For each of 9 point defects in crystals that contain oxygen, the outward shift of the neighbours and maximum shift of a host atom given in the table were obtained from PBE calculations carried out with VASP 6.6.1.

\begin{tabular}{lrrrr}
\hline
crystal & crystal structure & defect & mean outward shift of neighbours (Å) & max. shift of a host atom (Å) \\
\hline
ZnSnO3 & R32 & Sn-on-Zn antisite, cell of 40 atoms & 0.00 & 0.25 \\
AlIn3O6 & R3 & In vacancy (site 1 of 3), cell of 39 atoms & 0.17 & 0.21 \\
W3MoO12 & P4mm & W vacancy (site 3 of 3), cell of 31 atoms & 0.07 & 0.25 \\
ZrHfSi2O8 & I-4m2 & Zr-on-Si antisite (site 1 of 2), cell of 36 atoms & 0.24 & 0.27 \\
Al2O3 & C2/m & O vacancy (site 3 of 3), cell of 29 atoms & -0.03 & 0.20 \\
Sr2TiNbO6 & I4/m & Sr vacancy, cell of 29 atoms & 0.05 & 0.21 \\
Ca2PbO4 & Pbam & Ca vacancy, cell of 27 atoms & 0.19 & 0.31 \\
CdAl2O4 & spinel & Al vacancy, cell of 27 atoms & 0.27 & 0.34 \\
BaLaGaO4 & I4mm & Ga vacancy, cell of 34 atoms & 0.16 & 0.39 \\
\hline
\end{tabular}

On the whole, a larger maximum shift of a host atom is accompanied by a larger outward shift of the neighbours. One departure from the trend concerns the Ga vacancy in BaLaGaO4 and the Zr-on-Si antisite in ZrHfSi2O8. With 0.39 Å against 0.27 Å, the Ga vacancy in BaLaGaO4 has the larger maximum shift of a host atom, but its outward shift of the neighbours (0.16 Å) is smaller than that of the Zr-on-Si antisite in ZrHfSi2O8 (0.24 Å). Of all entries, the Ga vacancy in BaLaGaO4 has the largest maximum shift of a host atom and the O vacancy in Al2O3 the smallest maximum shift of a host atom, at 0.39 Å and 0.20 Å respectively.